# Results: bulk modulus and estimated Vickers hardness for crystals that contain gallium

For 14 crystals that contain gallium I calculated the bulk modulus and estimated Vickers hardness with MACE-MPA-0, using MACE. The results are in the table.

| crystal | bulk modulus (GPa) | estimated Vickers hardness (GPa) |
|---|---|---|
| Al4GaInN6 (Cm) | 173.91 | 15 |
| AlGa4N5 (I-4) | 156.59 | 15 |
| GaIn5AsN5 (Cm) | 100.70 | 6 |
| GaB3Sb3P (R3m) | 97.13 | 5 |
| Al3Ga5As4P4 (R3m) | 79.70 | 6 |
| AlGa2In3P6 (Cm) | 76.69 | 5 |
| Al2GaBAs4 (Pmm2) | 75.61 | 5 |
| Ga10SbAsP8 (Pm) | 74.15 | 6 |
| GaIn3As3P (Amm2) | 58.17 | 4 |
| Ga3In5Sb4P4 (Pm) | 53.46 | 4 |
| GaIn5SbAs5 (Cm) | 49.90 | 3 |
| AlGa3InSb5 (Imm2) | 47.93 | 4 |
| Ga3InSb4 (P-43m) | 47.20 | 3 |
| AlGa2In2Sb5 (Cm) | 45.61 | 3 |

As a rule in this table, a higher estimated Vickers hardness goes together with a higher bulk modulus. Ga10SbAsP8 and GaB3Sb3P go against this. Ga10SbAsP8 has the higher estimated Vickers hardness of the two, 6 GPa compared with 5 GPa, but its bulk modulus, 74.15 GPa, is lower than the 97.13 GPa of GaB3Sb3P. I split the table: the 3 crystals that contain nitrogen average 143.73 GPa in bulk modulus, the remaining ones 64.14 GPa.